Calculated formation energy, density of states near the Fermi level and mean nearest-neighbour distance for a set of crystals of two elements

This screening covered 19 crystals of two elements. Their formation energy, density of states near the Fermi level and mean nearest-neighbour distance were computed with r2SCAN in VASP and are collected in the table.

```
crystal     structure  formation energy (eV/atom)  DOS within 0.2 eV of the Fermi level (states/eV per atom)  mean nearest-neighbour distance (Å)
PtSi        CsCl type                       −0.13                                                      0.294                                 2.65
Ta3Ru            Cmcm                       −0.22                                                      0.577                                 2.72
MoB2           P6/mmm                       −0.27                                                      0.473                                 1.96
TiGe2            Fddd                       −0.40                                                      0.333                                 2.62
BaIn3      Cu3Au type                       −0.33                                                      0.587                                 3.53
IrS2           rutile                       −0.28                                                      0.869                                 2.33
Ge5Pb           I-4m2                        0.13                                                      0.060                                 2.52
TaW6              R-3                       −0.05                                                      0.342                                 2.74
WSi2           P6/mmm                        0.44                                                      0.398                                 2.51
Pd4S          P-42_1c                       −0.22                                                      0.507                                 2.34
NaHg             Cmcm                       −0.27                                                      0.354                                 3.08
SnPb3           P-4m2                        0.15                                                      0.214                                 2.96
NaGa2          I4/mmm                       −0.06                                                      0.255                                 2.91
AlP         NiAs type                       −0.44                                                      0.124                                 2.52
FeRu7           Fm-3m                        0.15                                                      0.928                                 2.67
Cu7Ir           P-6m2                        0.26                                                      0.407                                 2.37
AlAu2          I4/mmm                       −0.32                                                      0.221                                 2.73
FeCu3      Cu3Au type                        0.22                                                      1.138                                 2.56
In2Ag    antifluorite                       −0.06                                                      0.349                                 2.87
```

Knowing the mean nearest-neighbour distance of a crystal in this set tells us little about its density of states near the Fermi level. Although the mean nearest-neighbour distance of PtSi (2.65 Å) is close to that of FeRu7 (2.67 Å), their density of states near the Fermi level differs clearly, at 0.294 states/eV per atom and 0.928 states/eV per atom.